Below are 13 films that contain oxygen with their mean nearest-neighbour distance and band gap. The values come from calculations with PBE, run in the unnamed plane-wave code.

```
crystal            crystal structure                     film  mean nearest-neighbour distance (Å)  band gap (eV)
In2O3(100)                      C2/m                   19.3 Å                                 2.09            0.9
Ba6Sr4Pd5O15(100)                  –  10 Å, Sr at the surface                                 2.20            0.0
MgZn3O4(11-20)                  P3m1                    4.9 Å                                 1.92            1.9
CuO(101)                    P4_2/mmc                    5.1 Å                                 1.86            0.0
BaZrO3(100)                   I4/mcm                    6.0 Å                                 2.13            3.5
CoPdO2(10-10)                   R-3m                    5.0 Å                                 1.87            0.0
MgSnO3(11-20)                    R-3                    8.0 Å                                 2.02            1.3
CaO(110)                   rock salt                    3.4 Å                                 2.16            2.3
CaCoCu4O6(100)                     –   8 Å, Ca at the surface                                 1.92            0.0
Zn2CdO3(100)                  Cmc2_1                    5.1 Å                                 1.95            1.5
ZnSnO3(001)                     C2/m                    7.6 Å                                 1.97            1.7
ZnCdO2(110)                        –   9 Å, Cd at the surface                                 2.19            0.0
SnO2(100)                     rutile                   14.5 Å                                 2.07            1.2
```

The mean nearest-neighbour distance ranges from 1.86 Å for CuO(101) to 2.20 Å for Ba6Sr4Pd5O15(100). Sorting these crystals by band gap gives no clear order in mean nearest-neighbour distance.